Table of band gaps for crystals that contain arsenic

Calculated values (HSE03, VASP 6.6.1) of the band gaps for 9 crystals that contain arsenic follow. Before these calculations, each structure was relaxed with r2SCAN. The mean atomic mass is not a calculated result. It follows from the formula.

| crystal | structure | band gap (eV) | mean atomic mass (u) |
|---|---|---|---|
| Zn6Sb3As | R-3m | 0.00 | 83.2 |
| NiAs2 | Pa-3 | 0.00 | 69.5 |
| InAs | Pa-3 | 0.00 | 94.9 |
| CdHgAs4 | P222_1 | 0.00 | 102.1 |
| In5As4P | R3m | 0.37 | 90.5 |
| Al2GaInSbAsP2 | Cm | 0.58 | 62.1 |
| Al2SbAs | R3m | 1.16 | 62.7 |
| Al2Ga3As5 | I-4m2 | 1.67 | 63.8 |
| Al7As6P | R3m | 1.90 | 47.8 |

Crystals with a larger band gap mostly have a lower mean atomic mass. The tendency fails for In5As4P and NiAs2. Although In5As4P has the larger band gap (0.37 eV against 0.00 eV), its mean atomic mass is higher (90.5 u against 69.5 u). For the 4 crystals that contain aluminium, the mean band gap is 1.33 eV, against 0.07 eV for the others.